## Calculated band gaps of crystals that contain oxygen

Consider the following 10 crystals that contain oxygen. Their band gaps were calculated using GPAW at the revPBE level, and the results are given in the table. It should be borne in mind that the atomic positions and cell shapes come from a prior relaxation with PBEsol. The mean atomic mass is simply worked out from the formula, and so stands apart from the calculated values.

```
crystal            band gap (eV)  mean atomic mass (u)
Sr2TiO4 (I4/mmm)           2.092                  41.0
LaSc2BiO6 (P-3m1)          1.532                  53.4
Ba3Mn2O8 (R-3m)            1.187                  50.0
Li2SO4 (Cmcm)              6.514                  15.7
HfO2 (P4_2/nmc)            4.618                  70.2
SrHfTiPbO6 (Pmmm)          2.312                  61.7
YAlO3 (R-3c)               5.153                  32.8
SrTi2PbO6 (P4mm)           1.964                  48.7
HfWO4 (P4/mmm)             0.000                  71.1
WBi2O6 (Cmce)              0.682                  77.5
```

The band gap is largest for Li2SO4 (6.514 eV) and smallest for HfWO4 (0.000 eV). As a general tendency, where the band gap is larger, the mean atomic mass is lower. Compare HfO2 with Ba3Mn2O8. The band gap of HfO2 is larger (4.618 eV against 1.187 eV), while its mean atomic mass is higher (70.2 u against 50.0 u).